## Results for films with (100) faces: electron affinity, ionisation energy, mean nearest-neighbour distance and band gap

We calculated the electron affinity, ionisation energy, mean nearest-neighbour distance and band gap of 8 films with (100) faces with r2SCAN, using the unnamed code. The values are collected below.

| crystal | crystal structure | film | electron affinity (eV) | ionisation energy (eV) | mean nearest-neighbour distance (Å) | band gap (eV) |
|---|---|---|---|---|---|---|
| Sr5TeSe4(100) | I4/m | 19.9 Å | 2.2 | 4.60 | 3.08 | 2.393 |
| KAuS(100) | Cmcm | 9.4 Å | 2.0 | 4.40 | 2.61 | 2.384 |
| Cd3SeS2(100) | Imm2 | 6.3 Å | 4.0 | 6.03 | 2.51 | 2.059 |
| Zn4CdTeSe4(100) | Imm2 | 8.2 Å | 3.7 | 5.68 | 2.45 | 2.014 |
| Ag3PSe4(100) | Pmn2_1 | 3.9 Å | 4.0 | 5.53 | 2.35 | 1.537 |
| BaCu2PbO3(100) | – | 13 Å, Pb at the surface | 3.1 | 4.35 | 1.97 | 1.241 |
| ZnO(100) | – | 11 Å, Zn at the surface | 4.3 | 5.74 | 1.90 | 1.391 |
| TiO2(100) | Pbcn | 6.8 Å | 5.2 | 8.14 | 1.83 | 2.973 |

Across the table the electron affinity ranges from 2.0 eV for KAuS(100) to 5.2 eV for TiO2(100). The electron affinity mostly follows the ionisation energy. A crystal whose ionisation energy is higher usually also has a larger electron affinity. Sr5TeSe4(100) goes against this tendency. Its ionisation energy is higher than that of BaCu2PbO3(100) (4.60 eV against 4.35 eV), yet its electron affinity is smaller (2.2 eV against 3.1 eV).